The table below lists the minimum optical phonon frequency, elastic constant C12 and elastic constant C33 of 12 crystals that contain chromium, all calculated with PET-OMat-S in UPET.

```
crystal           min. optical phonon at Γ (cm⁻¹)  C12 (GPa)  C33 (GPa)
TiV3Cr8 (P-4m2)                             161.6        145     276.57
CrMoN2 (P4/mmm)                            −223.5        256     494.97
Nb8Cr (I4/mmm)                               99.5        143     239.53
VCr5C4 (P-3m1)                              −90.8        107     384.67
HfCrC2 (P4/mmm)                            −179.1        175     491.82
HfCr2N3 (I4/mmm)                             58.8        129     433.05
Mn3CrGe4 (R3)                               127.9         61     236.74
TaCrAlC (P6_3mc)                             67.1         85     257.15
MnCrTe2 (P4/mmm)                             44.9         48     119.86
Cr2Cu2C (P4/mmm)                             49.6         66     363.41
VCrN2 (P6_3/mmc)                            159.9        109     846.97
Na3CrI6 (P-31c)                              20.1         10      18.38
```

On the whole, the elastic constant C33 was higher where the elastic constant C12 was higher, although the tendency was not strict. Comparing TiV3Cr8 with VCrN2 went against the tendency: the elastic constant C12 of TiV3Cr8 was higher (145 GPa against 109 GPa), yet its elastic constant C33 was lower (276.57 GPa against 846.97 GPa). With an elastic constant C12 of 107 GPa for VCr5C4 and 109 GPa for VCrN2, the two crystals were close in elastic constant C12, yet their elastic constant C33 came out clearly apart, at 384.67 GPa and 846.97 GPa. Where the table showed a negative phonon frequency, this represented an imaginary mode, and the structure in question was recorded as not stable in this form.